For 6 crystals that contain indium, the degree of spin polarisation near the Fermi level and density of states near the Fermi level were calculated with PBEsol. The calculations were run in VASP 6.6.1, and the results are collected in the table below. The column of mean atomic masses is derived from the formula, not from the calculations.

```
crystal     structure  degree of spin polarisation (%)  mean atomic mass (u)  DOS within 0.2 eV of the Fermi level (states/eV per atom)
TbInCu          P-62m                            83.30                 112.4                                                        2.8
YIn2Ru3        P6/mmm                            19.12                 103.6                                                        1.1
In3CoAu2         P3m1                            40.95                 132.9                                                        0.7
InFe2Co4Si       R-3m                            37.34                  61.3                                                        0.7
In4Mo            Immm                             2.45                 111.0                                                        0.6
In2NiCl4       I4/mmm                            14.55                  61.4                                                        0.2
```

The degree of spin polarisation near the Fermi level ranges from 2.45 % for In4Mo to 83.30 % for TbInCu. The table shows a tendency for the degree of spin polarisation near the Fermi level to grow as the density of states near the Fermi level grows. The tendency does not hold for YIn2Ru3 and In3CoAu2: YIn2Ru3 has the higher density of states near the Fermi level, 1.1 states/eV per atom against 0.7 states/eV per atom, but a lower degree of spin polarisation near the Fermi level, 19.12 % against 40.95 %.